**Gap between filled and empty levels and substitution energy across a set of point defects in crystals that contain arsenic**

In the following table, 6 point defects in crystals that contain arsenic are compared by their gap between filled and empty levels and substitution energy. These values come from calculations with r2SCAN+D3(BJ) in VASP 6.6.1.

```
crystal    crystal structure                      defect  gap between filled and empty levels (eV)  substitution energy (eV)
As2Te3                  C2/m  Al-doped, cell of 30 atoms                                     0.624                    −0.777
As2S3                 P2_1/c  Bi-doped, cell of 40 atoms                                     2.001                    −0.289
Sb2AsS2                 C2/m  Bi-doped, cell of 30 atoms                                     0.330                     0.267
AsPO4                   Pnma  Si-doped, cell of 48 atoms                                     0.842                     0.997
Bi4As2Se3              P-3m1  Sn-doped, cell of 36 atoms                                     0.000                     1.257
SbAs3Te6              P2_1/m   S-doped, cell of 40 atoms                                     0.000                     1.312
```

The highest substitution energy is found for S-doped SbAs3Te6 and the lowest for Al-doped As2Te3, with values of 1.312 eV and −0.777 eV. When the crystals are compared, those with a higher substitution energy usually show a smaller gap between filled and empty levels, though there may be exceptions. Bi-doped As2S3 and Al-doped As2Te3 go against this tendency. Bi-doped As2S3 has the higher substitution energy of the two (−0.289 eV against −0.777 eV), but its gap between filled and empty levels (2.001 eV) is larger than that of Al-doped As2Te3 (0.624 eV).

The energies of the defects are for the neutral case, where atoms are exchanged with the pure elements.